Below are 17 crystals of space group Cm. For each one, the table gives volume per atom, formation energy and minimum direct gap. The values come from PBE calculations in the unnamed plane-wave code.

```
crystal     volume per atom (Å³)  formation energy (eV/atom)  minimum direct gap (eV)
NaHf2HO5                   13.02                     -2.6271                     2.98
ScAl3Ga2N6                 11.64                     -1.0593                     2.96
GaAlN2                     11.20                     -0.9051                     2.76
AlGa3O6                    10.68                     -2.0968                     2.61
Sc3AlGa2N6                 12.75                     -1.1424                     2.43
Y2Al3BN6                   12.44                     -1.0536                     2.31
MgZnO2                     12.25                     -2.0248                     1.88
Al3In2BN6                  11.43                     -0.5436                     1.71
Ca2ZnCdO4                  15.64                     -2.0051                     1.59
GaAlP2                     20.88                     -0.5262                     1.59
Al2Ga2AsP3                 21.52                     -0.5032                     1.42
Sc2Ge2Te5                  29.50                     -0.6805                     1.09
Ag4GeCS6                   24.25                     -0.0211                     0.63
AlGa2InSe6                 26.65                     -0.5479                     0.47
Zn5CdO6                    13.01                     -1.3322                     0.46
AlGaIn4N6                  14.27                     -0.1787                     0.36
In6AsP5                    27.25                     -0.1304                     0.26
```

The volume per atom ranges from 10.68 Å³ for AlGa3O6 to 29.50 Å³ for Sc2Ge2Te5. Compare minimum direct gap and volume per atom. In most cases, the crystal with the larger minimum direct gap has the smaller volume per atom.

The tendency does not hold for NaHf2HO5 and Al3In2BN6. The minimum direct gap is 2.98 eV for NaHf2HO5 and 1.71 eV for Al3In2BN6. The volume per atom is 13.02 Å³ for NaHf2HO5 and 11.43 Å³ for Al3In2BN6, so larger for NaHf2HO5. Split the table in two. The 3 crystals that contain phosphorus have a mean volume per atom of 23.22 Å³. The rest have a mean of 15.62 Å³.